## Calculated density and volume per atom of crystals of space group P2/m that contain molybdenum

Using SevenNet at the SevenNet-l3i5 level, the density and volume per atom were computed for 11 crystals of space group P2/m that contain molybdenum, and the table below reports them. The mean atomic mass listed here is derived from the formula, not computed by the workflow.

| crystal | mean atomic mass (u) | density (g/cm³) | volume per atom (Å³) |
|---|---|---|---|
| W3Mo | 161.87 | 16.7 | 16.139 |
| HfWMo2N4 | 76.28 | 12.0 | 10.537 |
| HfNbMo2 | 115.82 | 10.9 | 17.669 |
| LuVMo2 | 104.45 | 10.0 | 17.350 |
| NbMo3 | 95.19 | 9.6 | 16.424 |
| ZrNbMo2 | 94.01 | 8.8 | 17.788 |
| TiNbMo2 | 83.17 | 8.4 | 16.531 |
| ReMoSe2C2 | 77.35 | 8.2 | 15.628 |
| TiMo3N4 | 48.97 | 8.1 | 10.089 |
| Hf2TiMoO8 | 52.40 | 7.2 | 12.073 |
| HfRu2MoO8 | 50.38 | 7.2 | 11.676 |

Looking at the volume per atom column, ZrNbMo2 stands at the top with 17.788 Å³, whereas TiMo3N4, at 10.089 Å³, has the smallest volume per atom of the table. Comparing the columns shows that a larger volume per atom mostly accompanies a higher mean atomic mass, even if the pattern has exceptions. One exception is W3Mo compared with ZrNbMo2. Although the mean atomic mass of W3Mo is higher, at 161.87 u against 94.01 u, its volume per atom of 16.139 Å³ is smaller than the 17.788 Å³ of ZrNbMo2. The series TiNbMo2 16.531 Å³, ZrNbMo2 17.788 Å³, HfNbMo2 17.669 Å³ differs in a single element that descends one group, but along it the volume per atom does not move consistently in either direction.